The table lists volume per atom and band gap for 7 crystals that contain sodium, calculated with PBEsol in GPAW 26.7.0.

| crystal | structure | volume per atom (Å³) | band gap (eV) |
|---|---|---|---|
| NaLaZn2Ag2 | Cm | 21.3 | 0.000 |
| Na3BiSe4 | I-43m | 25.7 | 0.000 |
| Na2Se | Pn-3m | 40.3 | 1.422 |
| Na4SeS | P4/mmm | 24.4 | 2.170 |
| Na4SeS5 | Cm | 20.9 | 0.956 |
| NaNO2 | Imm2 | 13.3 | 2.431 |
| Na2HgGeO4 | Pmm2 | 11.9 | 0.000 |

Values of volume per atom run from 11.9 Å³ (Na2HgGeO4) up to 40.3 Å³ (Na2Se). In this set, the volume per atom does not follow the band gap in any clear way. Averaged over the 4 crystals that contain selenium, the volume per atom is 27.8 Å³. For the rest it is 15.5 Å³. Band gaps calculated with PBEsol are usually smaller than measured ones.